This table holds the Poisson's ratio, transverse speed of sound, formation energy and longitudinal speed of sound that I calculated for 12 crystals that contain germanium. The calculations were done with PET-OMat-S in UPET 0.3.1.

```
crystal,Poisson's ratio,transverse speed of sound (km/s),formation energy (eV/atom),longitudinal speed of sound (km/s)
Ni7PtSi3Ge (Pm),0.39,2.131,-0.4858,4.97
TiTaSiGe (Pmm2),0.34,2.475,-0.3187,4.99
SrEuSi2Ge2 (Imm2),0.32,2.032,-0.4455,3.91
ZrSiGe2 (Amm2),0.30,2.710,-0.0944,5.08
La2Ni4Si3Ge (Amm2),0.30,2.800,-0.7612,5.23
Ti2NbGe6 (C222),0.24,3.311,-0.3903,5.64
Si5Ge6Sn (P3m1),0.23,3.208,0.0595,5.43
Ge2SnN4 (R3m),0.23,4.281,0.1141,7.23
Si14GeC (P-4m2),0.22,4.860,0.0734,8.15
NbWSi3Ge (P4mm),0.21,3.948,-0.3116,6.51
Si2Ge3SnN8 (Imm2),0.21,5.204,-0.2693,8.58
SiGe5C4 (Cm),0.19,4.488,0.3688,7.25
```

The highest formation energy in the table belongs to SiGe5C4 (0.3688 eV/atom), the lowest to La2Ni4Si3Ge (-0.7612 eV/atom). Sorting by formation energy shows a tendency: the crystals with a higher formation energy mostly have a lower Poisson's ratio. An exception is Si5Ge6Sn: its formation energy (0.0595 eV/atom) is higher than that of NbWSi3Ge (-0.3116 eV/atom), yet its Poisson's ratio (0.23) is higher than that of NbWSi3Ge (0.21). Comparing Ge2SnN4 with Si2Ge3SnN8 gives another exception. Ge2SnN4 has the higher formation energy, 0.1141 eV/atom compared with -0.2693 eV/atom. Its Poisson's ratio, however, is higher, with 0.23 for Ge2SnN4 and 0.21 for Si2Ge3SnN8.